### Sheets that contain bismuth and their minimum direct gap, layer spacing and mean nearest-neighbour distance

Below are 13 sheets that contain bismuth. For each, the minimum direct gap, layer spacing and mean nearest-neighbour distance are given. The values come from PBE+D3(BJ) calculations in the unnamed plane-wave code.

| crystal | form | minimum direct gap (eV) | layer spacing (Å) | mean nearest-neighbour distance (Å) |
|---|---|---|---|---|
| Bi4Te3S3 | 2 layers | 0.6 | 9.76 | 2.8700 |
| BiSb3Te3Se3 | 2 layers | 0.4 | 9.79 | 2.9311 |
| LaBiI2O2 | 2 layers | 1.7 | 9.10 | 2.7247 |
| InBi2SbTe4S2 | 2 layers | 0.7 | 9.70 | 2.8781 |
| BiSbN2F2 | 2 layers | 2.0 | 5.90 | 2.0957 |
| AgBiP2Se6 | 3 layers | 1.4 | 6.50 | 2.3363 |
| Bi2Sb4Te7Se2 | 2 layers | 0.5 | 9.98 | 2.9776 |
| Bi3SbTe5Se | 3 layers | 0.3 | 10.09 | 3.0030 |
| InBiSe3 | 3 layers | 0.9 | 9.34 | 2.7990 |
| BiSbSe3 | parallel, Se over a deeper Se | 0.4 | 9.47 | 2.8618 |
| Bi2TeSeS | 2 layers | 0.8 | 9.57 | 2.8950 |
| Bi2Se3 | 3 layers | 0.4 | 9.51 | 2.9026 |
| LuBiS2O | 2 layers | 0.6 | 13.92 | 2.4482 |

The largest minimum direct gap belongs to BiSbN2F2, at 2.0 eV. The smallest minimum direct gap belongs to Bi3SbTe5Se, at 0.3 eV. As a rule, the minimum direct gap is smaller where the mean nearest-neighbour distance is larger. The rule is not strict. An exception: Bi2TeSeS has a larger mean nearest-neighbour distance than BiSbSe3 (2.8950 Å against 2.8618 Å). Its minimum direct gap is larger all the same (0.8 eV against 0.4 eV). Crystals that contain tellurium: 6 entries, mean minimum direct gap 0.6 eV. All others: mean minimum direct gap 1.1 eV.